Table of minimum direct gap, density and mean nearest-neighbour distance for crystals that contain yttrium

For 12 crystals that contain yttrium, the minimum direct gap, density and mean nearest-neighbour distance below were calculated with PBEsol in GPAW. The mean atomic mass is not a calculated result but follows from the formula.

<table>
<tr><th>crystal</th><th>minimum direct gap (eV)</th><th>mean atomic mass (u)</th><th>density (g/cm³)</th><th>mean nearest-neighbour distance (Å)</th></tr>
<tr><td>Y2SeO2 (I4/mmm)</td><td>2.492</td><td>58</td><td>5.616</td><td>2.41</td></tr>
<tr><td>YF3 (ReO3 type)</td><td>7.803</td><td>36</td><td>3.018</td><td>2.16</td></tr>
<tr><td>YAlSe3 (R-3c)</td><td>0.695</td><td>71</td><td>5.265</td><td>2.57</td></tr>
<tr><td>YScAlN3 (Imm2)</td><td>1.033</td><td>34</td><td>4.919</td><td>2.15</td></tr>
<tr><td>YTlS2 (R-3m)</td><td>2.299</td><td>89</td><td>5.947</td><td>2.84</td></tr>
<tr><td>Y2TeSe2 (I-4m2)</td><td>0.614</td><td>93</td><td>4.688</td><td>2.78</td></tr>
<tr><td>YAlN2 (P4/mmm)</td><td>0.525</td><td>36</td><td>5.016</td><td>2.27</td></tr>
<tr><td>NaYGe2O6 (P4/mmm)</td><td>1.932</td><td>35</td><td>5.611</td><td>2.01</td></tr>
<tr><td>CsYHgSe3 (Cmcm)</td><td>1.415</td><td>110</td><td>5.996</td><td>2.83</td></tr>
<tr><td>YSeF (R-3m)</td><td>3.115</td><td>62</td><td>4.902</td><td>2.33</td></tr>
<tr><td>YTaO4 (C2/c)</td><td>4.075</td><td>56</td><td>7.672</td><td>1.96</td></tr>
<tr><td>CsYSe2 (R-3m)</td><td>2.382</td><td>95</td><td>5.051</td><td>3.03</td></tr>
</table>

The minimum direct gap is largest for YF3 (7.803 eV) and smallest for YAlN2 (0.525 eV). Minimum direct gap and mean nearest-neighbour distance show no clear relation in this table. The 3 crystals that contain aluminium have a mean minimum direct gap of 0.751 eV, the others one of 2.903 eV.